For 13 films that contain vanadium, the table gives the maximum atomic spin moment and work function that LDA calculations in SIESTA yield. A relaxation with PBEsol precedes these calculations and supplies the structures.

```
crystal,crystal structure,film,max. spin moment of an atom (μB),work function (eV)
HfVO4(100),Cmmm,9.8 Å,1.16,6.4
VO2(100),P4_2/mnm,11.3 Å,1.16,5.9
TiVO4(010),Cmmm,6.5 Å,0.91,5.4
NbVO4(100),P-42_1m,4.7 Å,1.63,5.2
VPtSi(110),half-Heusler,4.1 Å,1.06,4.5
VGe2(0001),P6_222,10.9 Å,1.22,4.4
Li4VMnO4F2(100),–,"9 Å, Mn at the surface",3.27,4.4
ScVSn2(100),Pmn2_1,4.2 Å,2.57,4.3
VAl3(100),I4/mmm,3.7 Å,1.29,4.2
Li2VMoO4(010),C2/m,4.1 Å,0.49,3.2
HfVN2(11-20),P-6m2,8.9 Å,1.38,2.8
SrCaVO4(001),–,"13 Å, Ca at the surface",0.58,2.5
BaSrVO4(001),–,"13 Å, Ba at the surface",0.65,0.8
```

The smallest work function belongs to BaSrVO4(001) (0.8 eV), the largest work function to HfVO4(100) (6.4 eV). Across the table, the maximum atomic spin moment and the work function vary without any evident connection.